## Data for crystals that contain platinum: calculated Young's modulus and elastic constant C33

The table below lists the Young's modulus and elastic constant C33 of 8 crystals that contain platinum. All values were calculated with HSE06 in the unnamed plane-wave code.

```
crystal              Young's modulus (GPa)  C33 (GPa)
Pt3Re (I4/mmm)                         405        481
Zr3Al3Cu2Pt (P-62m)                    202        215
NiPt2Sn (P4/mmm)                       218        306
CoPtCl6 (R-3)                           55         80
Ti3Co4Pt (R-3m)                        217        355
CoPtF6 (R-3)                            61         78
CoPtH6 (R-3)                            76        108
NbPt2 (I4/mmm)                         234        481
```

Among these crystals the Young's modulus is highest for Pt3Re and lowest for CoPtCl6, with values of 405 GPa and 55 GPa. The elastic constant C33 and the Young's modulus tend to go together here. Where the elastic constant C33 is higher, the Young's modulus is mostly higher as well. CoPtCl6 and CoPtF6 show an exception. The elastic constant C33 is higher for CoPtCl6 (80 GPa, against 78 GPa for CoPtF6), yet the Young's modulus of CoPtCl6 is lower: 55 GPa against 61 GPa. For the 4 crystals that contain cobalt, the mean Young's modulus comes to 102 GPa. The remaining crystals give a mean of 265 GPa.